Calculated with r2SCAN+D3(BJ) in the unnamed code: formation energy, density and volume per atom for 10 crystals of three elements. Mean atomic mass is not a calculated result. It follows from the formula.

```
crystal       structure  formation energy (eV/atom)  density (g/cm³)  volume per atom (Å³)  mean atomic mass (u)
Sc4S3O3            P2/m                      -2.747            3.474                  15.5                    32
ScGa3O6             R32                      -2.521            5.769                  10.1                    35
LiWO3              R-3c                      -2.295            7.701                  10.3                    48
LuBiO4           I4_1/a                      -2.228            9.855                  12.6                    75
MgSnO3             Cmcm                      -2.225            5.933                  10.7                    38
Ba6GaN5        P6_3/mcm                      -0.672            5.443                  24.5                    80
LiZnP      half-Heusler                      -0.672            3.785                  15.1                    34
Cd3Te2Se           P3m1                      -0.579            5.725                  32.5                   112
Bi4I3Br              Cm                      -0.550            6.756                  39.8                   162
SrOs4Sb12          Im-3                      -0.220            9.425                  23.9                   136
```

The formation energy of SrOs4Sb12, -0.220 eV/atom, is the highest in the table. That of Sc4S3O3, -2.747 eV/atom, is the lowest. Mean atomic mass tends to be higher where formation energy is higher. Compare LiZnP and LiWO3. LiZnP has a higher formation energy (-0.672 eV/atom vs -2.295 eV/atom), but its mean atomic mass is lower: 34 u vs 48 u. Mean formation energy: -2.403 eV/atom for the 5 crystals that contain oxygen, -0.539 eV/atom for the others.